Calculated band gaps of crystals of space group Pmmn that contain oxygen

In this example, 7 crystals of space group Pmmn that contain oxygen are compared. Their band gaps were calculated with LDA, using VASP. Unlike the other values, the mean atomic mass is not a calculated result. It is taken from the formula.

| crystal | band gap (eV) | mean atomic mass (u) |
|---|---|---|
| ZrHfO4 | 4.11 | 55.62 |
| ZrNbO4 | 0.00 | 41.35 |
| ZrGeO4 | 1.29 | 37.98 |
| Nb2O5 | 1.99 | 37.97 |
| ZrTiO4 | 2.20 | 33.85 |
| V2O5 | 1.27 | 25.98 |
| KNO3 | 2.93 | 20.22 |

The smallest band gap in this set, 0.00 eV, belongs to ZrNbO4, and the largest band gap, 4.11 eV, belongs to ZrHfO4. The mean atomic mass does not follow the band gap in any clear way for the crystals listed here. Measured band gaps are usually larger than those calculated with LDA.